# Calculated density, Young's modulus, bulk modulus and lattice parameter a across crystals of space group P4mm that contain germanium

The table below lists density, Young's modulus, bulk modulus and lattice parameter a for 10 crystals of space group P4mm that contain germanium, all calculated with MACE-MPA-0 in MACE 0.3.16.

\begin{tabular}{lrrrr}
\hline
crystal & density (g/cm³) & Young's modulus (GPa) & bulk modulus (GPa) & a (Å) \\
\hline
NiRuSiGe & 8.5 & 107.7 & 184.5 & 2.9603 \\
W2Si3Ge & 10.4 & 437.7 & 271.8 & 3.2352 \\
WSiGe & 11.0 & 379.3 & 223.9 & 3.2657 \\
NiPtSiGe & 10.5 & 137.4 & 153.7 & 3.3593 \\
NiPdGe2 & 8.7 & 70.0 & 106.6 & 3.4141 \\
PdPtGe2 & 11.6 & 98.2 & 127.0 & 3.5319 \\
Zn3FeNi3Ge & 8.2 & 113.4 & 122.5 & 3.6538 \\
Mn3GaFe3Ge & 7.9 & 136.3 & 108.4 & 3.7179 \\
Mn2Al2GaGe & 5.7 & 118.4 & 95.5 & 3.8896 \\
La2AlPt4Si2Ge & 10.5 & 91.2 & 112.3 & 4.3787 \\
\hline
\end{tabular}

The lattice parameter a and the bulk modulus tend to move in opposite directions: where the lattice parameter a is larger, the bulk modulus is mostly lower. The tendency does not hold for Zn3FeNi3Ge and NiPdGe2. The lattice parameter a is 3.6538 Å for Zn3FeNi3Ge and 3.4141 Å for NiPdGe2, while the bulk modulus is 122.5 GPa and 106.6 GPa respectively, so the bulk modulus of Zn3FeNi3Ge is higher.